The table below lists the longitudinal speed of sound, bulk modulus and transverse speed of sound of 13 crystals of three elements, calculated with PBE+D3(BJ) in SIESTA.

| crystal | longitudinal speed of sound (km/s) | bulk modulus (GPa) | transverse speed of sound (km/s) |
|---|---|---|---|
| Mg3CdO4 (Pm-3m) | 7.541 | 146 | 4.5 |
| Mg6SiGe2 (Immm) | 6.750 | 61 | 4.2 |
| MgCdO2 (P4/mmm) | 6.242 | 136 | 3.5 |
| Li2SnF6 (P-31m) | 5.255 | 63 | 3.1 |
| Al2SbAs (P-4m2) | 5.143 | 60 | 2.9 |
| Mg2PCl (R3m) | 5.025 | 34 | 2.4 |
| Al4Sb3As (P-43m) | 4.936 | 58 | 2.8 |
| Cd4S3O (P-43m) | 4.008 | 66 | 1.5 |
| ZnCdSe2 (P3m1) | 3.875 | 58 | 1.8 |
| LiAgCl2 (R-3m) | 3.809 | 41 | 1.8 |
| Cd2TeSe (R3m) | 3.298 | 47 | 1.4 |
| Cd2TeSe (P3m1) | 3.255 | 47 | 1.3 |
| Cs2CdCl4 (I4/mmm) | 3.018 | 22 | 1.5 |

Crystals with a higher longitudinal speed of sound tend to have a higher bulk modulus as well. The trend does not hold for every pair. Al2SbAs has the higher longitudinal speed of sound (5.143 km/s against 4.008 km/s), yet its bulk modulus is lower than that of Cd4S3O (60 GPa against 66 GPa).

The tendency fails for Mg2PCl and ZnCdSe2 too. Although the longitudinal speed of sound of Mg2PCl, 5.025 km/s, is higher than that of ZnCdSe2, 3.875 km/s, the bulk modulus of Mg2PCl, 34 GPa, is lower than that of ZnCdSe2, 58 GPa. For the 3 entries that contain oxygen, the bulk modulus averages 116 GPa. For all other entries it averages 49 GPa.